Crystals that contain aluminium, mean nearest-neighbour distance, density and Debye temperature

This table lists the mean nearest-neighbour distance, density and Debye temperature of 10 crystals that contain aluminium, which I calculated with PET-OMat-S in UPET 0.3.1.

| crystal | mean nearest-neighbour distance (Å) | density (g/cm³) | elastic Debye temperature (K) |
|---|---|---|---|
| MnAlNiIr (Pmmm) | 2.5758 | 10.538 | 352 |
| AlGaAu (half-Heusler) | 2.6468 | 8.541 | 161 |
| Ti2Al2Ni2CuRu (P4mm) | 2.5750 | 6.638 | 426 |
| AlInAs2 (P4/mmm) | 2.7712 | 5.675 | 273 |
| Y3Al2InN6 (P31m) | 2.0406 | 4.715 | 417 |
| YAl10InN12 (P-1) | 2.0018 | 4.713 | 887 |
| Al3Ga2As2N3 (Cm) | 2.1282 | 4.571 | 353 |
| MnAl3 (Cu3Au type) | 2.7352 | 3.898 | 535 |
| Cr4AlS8 (F-43m) | 2.2323 | 3.878 | 478 |
| Al6P5N (P31m) | 2.1871 | 2.451 | 565 |

In this table YAl10InN12 reaches the highest Debye temperature, 887 K, while AlGaAu has the lowest Debye temperature, 161 K. On the whole, a higher Debye temperature goes with a lower density in this table. This does not hold for YAl10InN12 and Cr4AlS8: YAl10InN12 has the higher Debye temperature of the two, 887 K against 478 K, and still the higher density, 4.713 g/cm³ against 3.878 g/cm³. I split the table into the 4 crystals that contain nitrogen and the others. The mean Debye temperature is 556 K for the first group and 371 K for the second.